For 6 crystals that contain gold, we calculated the formation energy and Fermi velocity with PBE+D3, using CP2K. The results are collected in the table that follows. Unlike the other columns, the mean atomic mass requires no calculation of the crystal. The formula alone fixes it.

```
crystal,structure,mean atomic mass (u),formation energy (eV/atom),mean Fermi velocity (×10⁵ m/s)
BaAu2,P6/mmm,177.1,-0.6443,7.1
InAu,CsCl type,155.9,-0.0895,10.5
GaAuTe2,R-3m,130.5,-0.1474,8.5
Ga2Au,antifluorite,112.1,-0.2473,11.1
Zn2Au,antifluorite,109.2,-0.1456,11.4
Al2Au,antifluorite,83.6,-0.4545,10.9
```

On the whole, the Fermi velocity and the mean atomic mass move in opposite directions: where the Fermi velocity is higher, the mean atomic mass is usually lower. The tendency does not hold everywhere. Compared with GaAuTe2, InAu has a higher Fermi velocity (10.5 ×10⁵ m/s against 8.5 ×10⁵ m/s) but a higher mean atomic mass (155.9 u against 130.5 u). The Fermi velocity ranges from 7.1 ×10⁵ m/s for BaAu2 up to 11.4 ×10⁵ m/s for Zn2Au.